## Calculated effective hole mass and minimum direct gap for crystals of space group R3m

For 7 crystals of space group R3m, the effective hole mass and minimum direct gap were calculated with optB86b-vdW, using VASP 6.6.1. The results are given in the following table. The crystal structures had been relaxed beforehand with a different method, PBEsol.

<table>
<tr><th>crystal</th><th>hole mass (mₑ)</th><th>minimum direct gap (eV)</th></tr>
<tr><td>CsGeI3</td><td>0.15</td><td>0.8</td></tr>
<tr><td>InAlN2</td><td>0.36</td><td>0.9</td></tr>
<tr><td>CdPbSeS</td><td>0.47</td><td>0.9</td></tr>
<tr><td>VGaC2</td><td>0.84</td><td>1.4</td></tr>
<tr><td>ScInN2</td><td>0.94</td><td>1.4</td></tr>
<tr><td>BaCaTi2O6</td><td>1.23</td><td>2.3</td></tr>
<tr><td>Si3SnO8</td><td>2.20</td><td>3.2</td></tr>
</table>

The minimum direct gap ranges from 0.8 eV for CsGeI3 to 3.2 eV for Si3SnO8. The data show that a larger effective hole mass is usually found alongside a larger minimum direct gap.